The table below lists band gaps for 11 crystals of space group Imm2 that contain antimony, calculated with r2SCAN in VASP. Structural relaxation was done beforehand with PBEsol. Unlike the other columns, the mean atomic mass is taken from the formula rather than calculated.

| crystal | band gap (eV) | mean atomic mass (u) |
|---|---|---|
| TaNbSb2 | 0.0 | 129.34 |
| GaIn4Sb5 | 0.2 | 113.78 |
| In2BSb3 | 0.0 | 100.95 |
| Ga2In3Sb3As2 | 0.0 | 99.90 |
| AlGaInSb3 | 0.6 | 96.13 |
| AlIn2Sb2As | 0.5 | 95.84 |
| AlGa2Sb3 | 0.9 | 88.62 |
| Ga3Sb2As | 0.3 | 87.94 |
| Ga2InSbN2 | 0.0 | 67.34 |
| Al5Sb3As2 | 1.3 | 65.00 |
| Al4BSbAs4 | 1.3 | 54.02 |

Crystals with a larger band gap tend to have a lower mean atomic mass, though not in every case. AlGaInSb3 and Ga2InSbN2 go against this tendency. AlGaInSb3 has the larger band gap (0.6 eV against 0.0 eV), yet its mean atomic mass is higher (96.13 u against 67.34 u).

A further exception is GaIn4Sb5 compared with Ga2In3Sb3As2. Although GaIn4Sb5 has a larger band gap (0.2 eV versus 0.0 eV), its mean atomic mass of 113.78 u is higher than the 99.90 u found for Ga2In3Sb3As2. The 5 crystals that contain aluminium have a mean band gap of 0.9 eV, the others one of 0.1 eV.